The table below lists the transverse speed of sound, longitudinal speed of sound and formation energy of 9 crystals of space group Cm. All values were calculated with PET-MAD-S 1.6 in UPET 0.3.1.

| crystal | transverse speed of sound (km/s) | longitudinal speed of sound (km/s) | formation energy (eV/atom) |
|---|---|---|---|
| Mg2Zn2H5F3 | 2.8 | 5.72 | -1.2259 |
| Cd6Te5Se | 1.5 | 3.16 | -0.6076 |
| Mg10AlIn3 | 2.7 | 4.77 | -0.0988 |
| GeSnTeSe | 1.8 | 3.00 | -0.1971 |
| Ta2Nb4AsP5 | 3.4 | 6.01 | -1.0250 |
| Zn4CdSeS4 | 2.5 | 4.84 | -0.9463 |
| Y3Sc3AlN7 | 4.9 | 8.00 | -1.9071 |
| Al5In2Sb4AsP2 | 2.7 | 4.74 | -0.3463 |
| Al2InB3N6 | 5.1 | 8.99 | -0.7827 |

When we compare formation energy and longitudinal speed of sound, we find that they tend to move in opposite directions: a higher formation energy mostly goes with a lower longitudinal speed of sound. Not every crystal fits this picture. For Al2InB3N6 the formation energy is -0.7827 eV/atom, which is higher than the -1.2259 eV/atom of Mg2Zn2H5F3, but for Mg2Zn2H5F3 the longitudinal speed of sound is 5.72 km/s, and that of Al2InB3N6, 8.99 km/s, is higher. If we separate the 3 crystals that contain indium from the rest, we find an average formation energy of -0.4093 eV/atom for this group and -0.9848 eV/atom for the remaining crystals.